Computed change in volume per atom and maximum gap near the Fermi level for a set of point defects in crystals that contain molybdenum

The table lists the change in volume per atom and maximum gap near the Fermi level of 10 point defects in crystals that contain molybdenum, calculated with r2SCAN+rVV10 in VASP.

```
crystal	crystal structure	defect	change in volume (%)	max. gap near the Fermi level (eV)
MoO3	Pnma	25% Zr	0.366	0.88
MoSeS	R3m	25% Cl	-1.935	0.70
Mo2TeSe2S	P3m1	I-doped, cell of 24 atoms	-0.502	0.65
Mo4Te5Se3	Pm	I-doped, cell of 24 atoms	1.112	0.64
WMoTe4	P-6m2	I-doped, cell of 24 atoms	0.206	0.63
W3MoSe8	Pmm2	12.5% Br	0.907	0.43
MoTe2	P6_3/mmc	6.25% Sb	-1.784	0.42
WMoTeSe3	P3m1	Cr-doped, cell of 24 atoms	-0.821	0.39
Mo4Te7Se	P3m1	4.76% Sb	-1.091	0.22
Mo2Te3S	Imm2	8.33% Bi	0.132	0.22
```

No clear link between change in volume per atom and maximum gap near the Fermi level appears here. Of all entries, I-doped Mo4Te5Se3 has the largest change in volume per atom, at 1.112 %, and MoSeS with 25% Cl the smallest, at −1.935 %.